The mean nearest-neighbour distance, formation energy and band gap shown here for 14 crystals of space group R3m that contain oxygen come from PBE calculations run in the unnamed plane-wave code. No calculation is needed for the mean atomic mass, since the formula fixes it.

| crystal | mean nearest-neighbour distance (Å) | formation energy (eV/atom) | mean atomic mass (u) | band gap (eV) |
|---|---|---|---|---|
| HgGeSnO | 2.28 | -0.19 | 101.98 | 0.0 |
| RbTaO3 | 2.11 | -2.56 | 62.88 | 2.6 |
| K2Nb2Se3O3 | 2.43 | -1.48 | 54.89 | 0.0 |
| KAgO | 2.48 | -0.44 | 54.32 | 0.0 |
| ZnAlTlO4 | 1.98 | -1.64 | 51.53 | 0.9 |
| BaTiO3 | 2.05 | -3.10 | 46.64 | 2.6 |
| GaInCuO4 | 2.00 | -1.30 | 44.58 | 0.0 |
| Zn2AlGaIn2O8 | 1.99 | -1.81 | 41.79 | 1.4 |
| KNbO3 | 2.07 | -2.53 | 36.00 | 2.5 |
| Mg2ZnGeO4 | 2.17 | -1.77 | 31.33 | 1.7 |
| Na2V2S3O3 | 2.21 | -1.38 | 29.20 | 0.0 |
| TiSiO4 | 1.68 | -2.89 | 23.32 | 3.7 |
| ScAlMgO4 | 1.95 | -3.08 | 22.89 | 4.2 |
| Al2O3 | 1.88 | -2.89 | 20.39 | 4.0 |

Among these, KAgO has the largest mean nearest-neighbour distance (2.48 Å) and TiSiO4 has the smallest mean nearest-neighbour distance (1.68 Å). The band gap and the mean nearest-neighbour distance mostly move in opposite directions, so a larger band gap usually means a smaller mean nearest-neighbour distance.

Not every pair fits. The band gap of RbTaO3 is larger than that of ZnAlTlO4 (2.6 eV against 0.9 eV), and still the mean nearest-neighbour distance of RbTaO3 is larger (2.11 Å against 1.98 Å). Mg2ZnGeO4 breaks the pattern too when set against GaInCuO4. Its band gap is larger (1.7 eV compared with 0.0 eV), but the mean nearest-neighbour distance of Mg2ZnGeO4 (2.17 Å) is larger than that of GaInCuO4 (2.00 Å).

Whether every one of these crystals can be made is not something these calculations show. A few exist only on paper.